Consider 7 crystals of three elements. For each of them, formation energy, volume per atom and density were calculated with PBEsol, using VASP 6.6.1, and the results are collected in the table.

```
crystal	structure	formation energy (eV/atom)	volume per atom (Å³)	density (g/cm³)
HgSiO3	C2/m	-1.682	11.7	7.87
AlCuRu	Fmmm	-0.052	13.2	8.01
Mn3Al5Ag2	P4/mmm	-0.173	14.0	6.12
NiPt3Si4	Cmc2_1	-0.703	14.2	11.07
TiWAs2	Imm2	-0.517	16.1	9.85
CdPbP2	I-42d	0.123	26.5	5.97
In5Bi2P3	I-4m2	-0.029	29.9	6.02
```

At the top of the range stands CdPbP2, with a formation energy of 0.123 eV/atom. At the bottom stands HgSiO3, with -1.682 eV/atom. Density and formation energy tend to move in opposite directions here, a higher density mostly coming with a lower formation energy. TiWAs2 runs against this trend. Its density is higher than that of HgSiO3 (9.85 g/cm³ against 7.87 g/cm³), yet its formation energy is higher (-0.517 eV/atom against -1.682 eV/atom). For HgSiO3 the density is 7.87 g/cm³, for AlCuRu it is 8.01 g/cm³, nearly equal. Their formation energy, however, is -1.682 eV/atom and -0.052 eV/atom respectively.